### Data: elastic constant C33 and Debye temperature of crystals of four elements

For each of 7 crystals of four elements, the table gives elastic constant C33 and Debye temperature. These are PET-MAD-S 1.6 results obtained with UPET 0.3.1.

\begin{tabular}{lrr}
\hline
crystal & C33 (GPa) & elastic Debye temperature (K) \\
\hline
Cd3Hg3Te4Se2 (P3m1) & 68.5 & 145.0 \\
Mg5HgTe3S3 (P3m1) & 74.2 & 223.1 \\
Mg2Hg2TeSe3 (P3m1) & 76.1 & 166.6 \\
Be2Cd2Te3Se (R3m) & 105.5 & 228.0 \\
CdMoSiO6 (P312) & 158.6 & 476.0 \\
La2Pd3IrSi4 (P4mm) & 171.0 & 288.4 \\
Cd3PtTeSe3 (P4/mmm) & 152.4 & 216.0 \\
\hline
\end{tabular}

Debye temperature and elastic constant C33 tend to rise together: where Debye temperature is higher, elastic constant C33 is mostly higher. Mg5HgTe3S3 and Mg2Hg2TeSe3 depart from this. The Debye temperature of Mg5HgTe3S3 is higher (223.1 K against 166.6 K), but its elastic constant C33 is lower (74.2 GPa against 76.1 GPa).